**Point defects in crystals that contain titanium, maximum atomic spin moment and maximum gap near the Fermi level**

The table lists maximum atomic spin moment and maximum gap near the Fermi level for 6 point defects in crystals that contain titanium, all computed with revTPSS in VASP. Geometries come from an earlier relaxation with PBEsol.

```
crystal,crystal structure,defect,max. spin moment of an atom (μB),max. gap near the Fermi level (eV)
HfTiPb2O6,R3m,25% Ag,0.336,2.00
TiO2,C2,"F-doped, cell of 24 atoms",0.325,3.67
HfTiO4,Pmc2_1,"In-doped, cell of 24 atoms",0.323,3.36
BaTi2PbO6,Pmm2,8.33% N,0.509,0.71
ZrTiO4,I-4m2,"Zr vacancy, −1% biaxial strain in the (001) plane, cell of 29 atoms",0.904,2.23
Zr2HfTiO8,I-4,"Zr vacancy (4-fold site), cell of 23 atoms",0.430,2.84
```

The maximum atomic spin moment and the maximum gap near the Fermi level tend to move in opposite directions: larger maximum atomic spin moment, smaller maximum gap near the Fermi level. F-doped TiO2 breaks the pattern relative to In-doped HfTiO4, with a larger maximum atomic spin moment (0.325 μB vs 0.323 μB) but a larger maximum gap near the Fermi level (3.67 eV vs 3.36 eV). At 3.67 eV, the maximum gap near the Fermi level of F-doped TiO2 is the largest here. The maximum gap near the Fermi level of BaTi2PbO6 with 8.33% N, 0.71 eV, is the smallest.